Surface energy and density of states near the Fermi level for a set of films with (111) faces

We calculated the surface energy and density of states near the Fermi level of 7 films with (111) faces with PBEsol. The runs were done in ABINIT. The table shows the results.

\begin{tabular}{lrrrr}
\hline
crystal & crystal structure & film & surface energy (J/m²) & DOS within 0.2 eV of the Fermi level (states/eV per atom) \\
\hline
Al(111) & fcc & 21.0 Å & 1.0 & 0.383 \\
Al2Pt(111) & antifluorite & 13.6 Å & 1.3 & 0.454 \\
Au(111) & bcc & 3.7 Å & 1.3 & 0.407 \\
Sc3Al(111) & Cu3Au type & 12.6 Å & 1.4 & 1.527 \\
Rh(111) & fcc & 10.9 Å & 2.4 & 1.531 \\
Ta3Cu(111) & Cu3Au type & 9.3 Å & 2.5 & 1.230 \\
W(111) & bcc & 5.5 Å & 3.9 & 0.820 \\
\hline
\end{tabular}

The surface energy and the density of states near the Fermi level tend to rise together. A higher surface energy mostly goes with a higher density of states near the Fermi level. One exception is W(111). It has a higher surface energy than Sc3Al(111) (3.9 J/m² against 1.4 J/m²), but a lower density of states near the Fermi level (0.820 states/eV per atom against 1.527 states/eV per atom). The largest value of the density of states near the Fermi level is 1.531 states/eV per atom, for Rh(111). The smallest is 0.383 states/eV per atom, for Al(111).